This table summarizes outward shift of the neighbours and maximum shift of a host atom of 9 fluorine vacancies, as computed at the SevenNet-0 level with SevenNet 0.13.0.

| crystal | crystal structure | defect | mean outward shift of neighbours (Å) | max. shift of a host atom (Å) |
|---|---|---|---|---|
| CsRbClF | P4mm | F vacancy, cell of 31 atoms | 1.2 | 1.17 |
| Li2MnF4 | Cmmm | F vacancy (4-fold site), cell of 27 atoms | 0.3 | 0.55 |
| MnF2 | P4_2/mnm | F vacancy, cell of 23 atoms | 0.2 | 0.27 |
| Mg3FeF8 | Cmmm | F vacancy (site 1 of 3), cell of 23 atoms | 0.2 | 0.26 |
| NiF2 | P4_2/mnm | F vacancy, cell of 23 atoms | 0.1 | 0.17 |
| Y2PF3 | Cmmm | F vacancy (site 1 of 2), cell of 23 atoms | 0.1 | 0.22 |
| FeNiF4 | Cmmm | F vacancy (next to 1 Fe and 2 Ni), cell of 23 atoms | 0.1 | 0.20 |
| Na4LiF5 | R-3m | F vacancy (site 2 of 3), cell of 29 atoms | 0.1 | 0.14 |
| CrF3 | R-3c | F vacancy, cell of 31 atoms | 0.1 | 0.26 |

We find the smallest maximum shift of a host atom for the F vacancy in Na4LiF5, 0.14 Å, and the largest for the F vacancy in CsRbClF, 1.17 Å. Where the outward shift of the neighbours is larger, the maximum shift of a host atom is usually larger too.